A table of computed defect formation energy and gap between filled and empty levels for tellurium vacancies

We calculated the defect formation energy and gap between filled and empty levels of 10 tellurium vacancies with rVV10. The runs were done in VASP 6.6.1. The table below collects the results.

| crystal | crystal structure | defect | defect formation energy (eV) | gap between filled and empty levels (eV) |
|---|---|---|---|---|
| ThTe2I2 | C2/m | Te vacancy (site 2 of 2), cell of 29 atoms | 0.6 | 0.652 |
| Bi2Sb2Te5S | Cm | Te vacancy (site 1 of 5), cell of 29 atoms | 1.4 | 0.237 |
| GeBi2Te4 | R3m | Te vacancy (next to 3 Bi), cell of 27 atoms | 1.5 | 0.307 |
| W4Te5S3 | P3m1 | Te vacancy (site 3 of 5), cell of 47 atoms | 1.6 | 0.219 |
| WMo3Te8 | P-6m2 | Te vacancy (site 4 of 4), cell of 35 atoms | 1.9 | 0.379 |
| Mo2Te3S | P3m1 | Te vacancy (site 2 of 3), cell of 23 atoms | 2.3 | 0.140 |
| Ge4SnTe4S | R3m | Te vacancy (site 2 of 4), cell of 29 atoms | 2.3 | 0.000 |
| Mo2Te2SeS | Cm | Te vacancy (site 4 of 4), cell of 23 atoms | 2.5 | 0.000 |
| Mo2Te3Se | P3m1 | Te vacancy (site 2 of 3), cell of 23 atoms | 2.5 | 0.000 |
| WMoTe4 | P-6m2 | Te vacancy (next to 3 Mo), cell of 23 atoms | 2.7 | 0.122 |

At 2.7 eV, the Te vacancy in WMoTe4 shows the highest defect formation energy of the set. The Te vacancy in ThTe2I2 shows the lowest, with 0.6 eV. We observe an inverse trend between the defect formation energy and the gap between filled and empty levels. Exceptions may occur.

The Te vacancy in WMo3Te8 and the Te vacancy in Bi2Sb2Te5S run against this trend. The Te vacancy in WMo3Te8 has the higher defect formation energy (1.9 eV against 1.4 eV). Yet its gap between filled and empty levels is larger (0.379 eV against 0.237 eV). The trend likewise fails for the Te vacancy in WMoTe4 and the Te vacancy in Ge4SnTe4S. With 2.7 eV against 2.3 eV, the Te vacancy in WMoTe4 has the higher defect formation energy. The gap between filled and empty levels of the Te vacancy in WMoTe4 (0.122 eV) is still larger than that of the Te vacancy in Ge4SnTe4S (0.000 eV). Averaged over the 5 crystals that contain molybdenum, the defect formation energy is 2.4 eV. The other crystals give a mean of 1.5 eV.